### Calculated defect formation energy, maximum atomic spin moment and maximum shift of a host atom of point defects in crystals that contain iron

In VASP, with PBEsol, the defect formation energy, maximum atomic spin moment and maximum shift of a host atom were calculated for 10 point defects in crystals that contain iron, and the table reports the results.

```
crystal,crystal structure,defect,defect formation energy (eV),max. spin moment of an atom (μB),max. shift of a host atom (Å)
FeNiB2,C2/m,"N interstitial, cell of 25 atoms",3.679,0.796,0.3
ScHfFe4,F-43m,"Sc vacancy, cell of 23 atoms",3.486,1.691,0.2
InFe3O6,R3,"O vacancy (site 2 of 2), cell of 39 atoms",3.151,3.715,0.2
YScFe4,F-43m,"Fe vacancy, cell of 23 atoms",2.438,1.680,0.1
Mg2FeH6,Fm-3m,"Mg vacancy, cell of 35 atoms",4.510,0.548,0.1
TaFeSb,half-Heusler,"Fe-on-Sb antisite, cell of 24 atoms",3.405,2.573,0.1
MnFeNi3Pd3,P-4m2,"Ni vacancy (next to 4 Fe, 4 Ni and 4 Pd), cell of 31 atoms",1.743,3.682,0.1
FePt3,Cu3Au type,"Pt vacancy, cell of 31 atoms",1.444,3.209,0.1
FeNi,WC type,"Fe vacancy, cell of 35 atoms",1.847,2.539,0.0
FeCo,CsCl type,"Co-on-Fe antisite, cell of 32 atoms",0.246,2.711,0.0
```

The highest defect formation energy in the table belongs to the Mg vacancy in Mg2FeH6 (4.510 eV), the lowest to the Co-on-Fe antisite in FeCo (0.246 eV). In general, a larger maximum atomic spin moment goes with a lower defect formation energy in this table. An exception is the O vacancy in InFe3O6 against the Co-on-Fe antisite in FeCo: the O vacancy in InFe3O6 has the larger maximum atomic spin moment of the two (3.715 μB against 2.711 μB), yet its defect formation energy of 3.151 eV is higher than that of the Co-on-Fe antisite in FeCo (0.246 eV). The defects are neutral, and their energies are for atoms exchanged with the pure elements.